**Table of distance to the site's neighbours and change in volume per atom for point defects in crystals that contain arsenic**

This table gives the distance to the site's neighbours and change in volume per atom of 14 point defects in crystals that contain arsenic as calculated with PBE in the unnamed code.

\begin{tabular}{lrrrr}
\hline
crystal & crystal structure & defect & mean distance to neighbours (Å) & change in volume (\%) \\
\hline
AlIn3As2P2 & R3m & 12.5\% Ge & 2.58 & 0.895 \\
RbZn4As3 & P4/mmm & 12.5\% Ga & 2.60 & 1.960 \\
SrAuAs & Cmcm & Sn-doped, +3\% biaxial strain in the (10-10) plane, cell of 24 atoms & 2.70 & 0.320 \\
Ga2InAs2P & P3m1 & Si-doped, cell of 24 atoms & 2.39 & 0.031 \\
AlBAs2 & P-4m2 & 6.25\% Si & 2.43 & 1.555 \\
Ta2AsP & Imm2 & Sn-doped, cell of 36 atoms & 2.72 & 1.593 \\
Nb6AsP5 & C2 & Ti-doped, cell of 60 atoms & 2.53 & -0.149 \\
FeReAs & P-62m & P-doped, cell of 27 atoms & 2.16 & -1.052 \\
GaAlAs2 & Pmn2\_1 & Ge-doped, cell of 32 atoms & 2.46 & 0.279 \\
Al2SbAs & P3m1 & P-doped, cell of 36 atoms & 2.46 & -0.652 \\
GaIn3As4 & R3m & Sn-doped, cell of 32 atoms & 2.71 & 1.486 \\
InAs & Imm2 & Si-doped, +2.25\% biaxial strain in the (110) plane, cell of 32 atoms & 2.47 & -0.612 \\
AlIn2AsP2 & P3m1 & Te-doped, cell of 24 atoms & 2.87 & 2.877 \\
Nb4As3P & C2 & C-doped, cell of 32 atoms & 2.40 & -2.163 \\
\hline
\end{tabular}

In the distance to the site's neighbours column, the top value is found for Te-doped AlIn2AsP2 and the bottom value for P-doped FeReAs, 2.87 Å and 2.16 Å respectively. The distance to the site's neighbours and the change in volume per atom move mostly in the same direction: a larger distance to the site's neighbours usually goes with a larger change in volume per atom.

The tendency does not hold for Ti-doped Nb6AsP5 compared with AlBAs2 with 6.25% Si. With 2.53 Å its distance to the site's neighbours is larger than the 2.43 Å of AlBAs2 with 6.25% Si, while its change in volume per atom of -0.149 % is smaller than 1.555 %. A further exception is P-doped Al2SbAs: its distance to the site's neighbours of 2.46 Å is larger than that of Si-doped Ga2InAs2P (2.39 Å), yet its change in volume per atom of -0.652 % is smaller than that of Si-doped Ga2InAs2P, which is 0.031 %. Si-doped Ga2InAs2P and C-doped Nb4As3P sit almost level in distance to the site's neighbours (2.39 Å and 2.40 Å), while their change in volume per atom values, 0.031 % and -2.163 %, are well apart.